This table collects calculated change in volume per atom and maximum gap near the Fermi level for 16 barium-doped crystals. The calculations were carried out in Quantum ESPRESSO with PBEsol.

\begin{tabular}{lrrrr}
\hline
crystal & crystal structure & defect & change in volume (\%) & max. gap near the Fermi level (eV) \\
\hline
Rb2PdCl6 & Fm-3m & Ba-doped, cell of 36 atoms & -2.75 & 1.14 \\
CsRb3H4 & Pm-3m & Ba-doped, cell of 32 atoms & -2.12 & 2.20 \\
RbI & CsCl type & Ba-doped, cell of 32 atoms & -0.34 & 3.37 \\
K3ZnH5 & I4/mcm & Ba-doped, cell of 36 atoms & -0.19 & 3.03 \\
RbH & rock salt & Ba-doped, cell of 54 atoms & -0.18 & 2.54 \\
SrTiO3 & cubic perovskite & Ba-doped, cell of 40 atoms & 0.86 & 1.84 \\
Sr4As2O & I4/mmm & Ba-doped, cell of 35 atoms & 0.87 & 1.06 \\
SrZrO3 & Pnma & Ba-doped, cell of 40 atoms & 1.00 & 3.68 \\
Sr3Sc2O6 & I4/mmm & Ba-doped, cell of 33 atoms & 1.87 & 2.37 \\
YSc3InN5 & I4mm & Ba-doped, cell of 50 atoms & 2.71 & 0.34 \\
KBe2BO3F2 & R32 & Ba-doped, cell of 36 atoms & 3.41 & 5.78 \\
K3GaO3 & C2/m & Ba-doped, cell of 28 atoms & 3.57 & 2.54 \\
SrCrO4 & P2\_1/c & Ba-doped, cell of 24 atoms & 3.59 & 2.80 \\
NaLiNb2O6 & R3 & Ba-doped, cell of 40 atoms & 4.54 & 2.48 \\
Mg2C3 & Pnnm & Ba-doped, cell of 30 atoms & 6.05 & 1.27 \\
CaHF & half-Heusler & Ba-doped, cell of 24 atoms & 6.24 & 4.02 \\
\hline
\end{tabular}

Looking at the change in volume per atom, the two ends of the range are Ba-doped CaHF at 6.24 % and Ba-doped Rb2PdCl6 at −2.75 %. Knowing the change in volume per atom of a crystal in this table does not say much about its maximum gap near the Fermi level. The mean change in volume per atom is −1.35 % for the 4 crystals that contain rubidium and 2.88 % for all the others.